A table of density and mean nearest-neighbour distance for crystals that contain zirconium

Using CP2K with LDA, the density and mean nearest-neighbour distance were calculated for 6 crystals that contain zirconium, and the table below gives the values. The mean atomic mass follows from the chemical formula alone and is not a result of the calculations.

| crystal | structure | density (g/cm³) | mean nearest-neighbour distance (Å) | mean atomic mass (u) |
|---|---|---|---|---|
| ZrSi3O8 | Fmm2 | 2.1 | 1.631 | 25.29 |
| ZrMoSi4 | P2 | 5.8 | 2.545 | 49.92 |
| ZrTeSe | P-6m2 | 6.3 | 2.781 | 99.27 |
| ZrCr2 | cubic Laves | 7.7 | 2.607 | 65.07 |
| ZrZn2 | cubic Laves | 7.9 | 2.695 | 73.99 |
| Zr5Sb3As | P6_3/mcm | 8.2 | 2.802 | 99.59 |

With 8.2 g/cm³, Zr5Sb3As shows the highest density of the set, whereas ZrSi3O8, at 2.1 g/cm³, shows the lowest density. A tendency can be seen for the mean nearest-neighbour distance to be larger in crystals whose density is higher. Compared with ZrTeSe, ZrCr2 has the higher density (7.7 g/cm³ against 6.3 g/cm³). Even so, its mean nearest-neighbour distance is smaller: 2.607 Å against 2.781 Å.